Below are 13 crystals of two elements. Their volume per atom and density come from SVWN5 calculations carried out in the unnamed plane-wave code. The mean atomic mass is not a result of the calculations. It follows from the formula.

| crystal | volume per atom (Å³) | mean atomic mass (u) | density (g/cm³) |
|---|---|---|---|
| HfB2 (P6/mmm) | 9.5 | 67 | 11.6 |
| HfO2 (Pca2_1) | 10.7 | 70 | 10.9 |
| PbTe (rock salt) | 32.5 | 167 | 8.6 |
| HgTe (zinc blende) | 33.2 | 164 | 8.2 |
| TlI (CsCl type) | 33.6 | 166 | 8.2 |
| SnO2 (rutile) | 11.8 | 50 | 7.0 |
| SnTe (rock salt) | 30.2 | 123 | 6.8 |
| BAs (zinc blende) | 13.2 | 43 | 5.4 |
| CdS (zinc blende) | 23.8 | 72 | 5.0 |
| TiO2 (I4_1/amd) | 11.0 | 27 | 4.0 |
| BN (wurtzite) | 5.8 | 12 | 3.6 |
| AlN (zinc blende) | 10.2 | 20 | 3.3 |
| KF (rock salt) | 17.2 | 29 | 2.8 |

Comparing any two crystals, the one with the larger volume per atom usually has the higher mean atomic mass too. The tendency does not hold for KF and HfO2. Although KF has the larger volume per atom, 17.2 Å³ compared with 10.7 Å³, its mean atomic mass of 29 u is lower than the 70 u of HfO2. The largest volume per atom belongs to TlI, at 33.6 Å³. The smallest belongs to BN, at 5.8 Å³.